In this table you will find 14 crystals that contain magnesium. I computed their band gaps with PBE, running GPAW. These values rest on structures that had already been relaxed, using PBEsol rather than the present method. One column differs from the others: the mean atomic mass is given by the formula, not by the calculations.

| crystal | structure | mean atomic mass (u) | band gap (eV) |
|---|---|---|---|
| CeMg2 | cubic Laves | 62.9 | 0.000 |
| La2MgPb | P6_3/mmc | 127.3 | 0.000 |
| Mg2GaTlI8 | Cmmm | 111.5 | 0.000 |
| Mg6SiSn2 | Immm | 45.7 | 0.000 |
| MgHfHg2Se4 | P-3m1 | 115.0 | 0.000 |
| MgCd5O6 | P31m | 56.9 | 0.255 |
| Mg3Cd3TeS5 | P3m1 | 58.2 | 0.296 |
| MgMn3Se4 | P-4m2 | 63.1 | 1.313 |
| MgSb2O6 | P4_2/mnm | 40.4 | 1.350 |
| Mg4TeSe2S | Pmm2 | 51.9 | 1.862 |
| MgZnSe2 | Cm | 61.9 | 1.885 |
| SrMgHfTiO6 | Pmmm | 43.4 | 2.168 |
| Sr2MgTeO6 | C2/m | 42.3 | 2.713 |
| MgSiN2 | R-3m | 20.1 | 4.330 |

On the whole, crystals with a larger band gap have a lower mean atomic mass, though the rule is not strict. I would point to MgMn3Se4 and Mg6SiSn2 as a case that goes against this. Although MgMn3Se4 has the larger band gap (1.313 eV, compared with 0.000 eV), its mean atomic mass (63.1 u) is higher than that of Mg6SiSn2 (45.7 u). Band gaps calculated with PBE are usually smaller than measured ones. Keep in mind that some of these crystals exist only on paper, and calculations like these do not show which of them can be made.